I calculated the band gap and mean nearest-neighbour distance of 18 crystals of space group I-42d with r2SCAN+SOC, using the unnamed code, and put the results in the table below. The mean atomic mass isn't a calculated result. It follows directly from the formula.

```
crystal  band gap (eV)  mean nearest-neighbour distance (Å)  mean atomic mass (u)
MgHgTe2           1.01                                2.807                120.02
AgInTe2           0.36                                2.803                119.47
AlAgTe2           1.53                                2.676                 97.51
ScCuTe2           1.12                                2.658                 90.93
InCuTe2           0.24                                2.646                108.39
InAgSe2           0.36                                2.621                 95.16
ZnBeTe2           2.10                                2.505                 82.40
TlCuSe2           0.00                                2.484                106.47
ScCuSe2           1.25                                2.474                 66.61
InCuSe2           0.00                                2.472                 84.08
ZnSiAs2           1.37                                2.387                 60.83
GaAuS2            0.23                                2.346                 82.70
LiGaS2            3.62                                2.319                 35.20
GaCuS2            1.24                                2.294                 49.35
ZnSiP2            1.55                                2.283                 38.85
AgBSe2            2.10                                2.230                 69.16
SiGeN2            0.00                                1.901                 32.18
MgSiN2            4.05                                1.836                 20.10
```

Crystals with a larger mean nearest-neighbour distance mostly have a higher mean atomic mass as well, though not in every case. One case that doesn't fit is ScCuTe2 compared with TlCuSe2. The mean nearest-neighbour distance of ScCuTe2 is 2.658 Å and that of TlCuSe2 is 2.484 Å, but the mean atomic mass of ScCuTe2 (90.93 u) is lower than the 106.47 u of TlCuSe2. I find almost equal mean nearest-neighbour distance values for GaAuS2 and LiGaS2, 2.346 Å and 2.319 Å, but a clear gap in the mean atomic mass, 82.70 u against 35.20 u. MgHgTe2 has the largest mean nearest-neighbour distance in the table at 2.807 Å, and MgSiN2 has the smallest mean nearest-neighbour distance at 1.836 Å.